**Surface energy and work function for a set of films that contain tin**

The following table covers 7 films that contain tin. The surface energy and work function given there were calculated in VASP 6.6.1 with PBE.

```
crystal          crystal structure   film  surface energy (J/m²)  work function (eV)
SnTe(110)                rock salt  6.8 Å                  0.398                 4.4
Sn4PbSe5(100)               I4/mmm  6.5 Å                  0.434                 4.3
Cu2AuSn(100)                  Ama2  4.4 Å                  0.772                 4.5
La2Sn(10-10)              P6_3/mmc  4.9 Å                  0.845                 3.1
Ni3CuSn2(11-20)              P-6m2  6.5 Å                  0.891                 4.5
Si2Ge2SnC(010)                Imm2  7.8 Å                  0.923                 4.5
LiNi2Sn(110)               Heusler  8.5 Å                  0.978                 4.2
```

I see no clear relation between the work function and the surface energy in this table.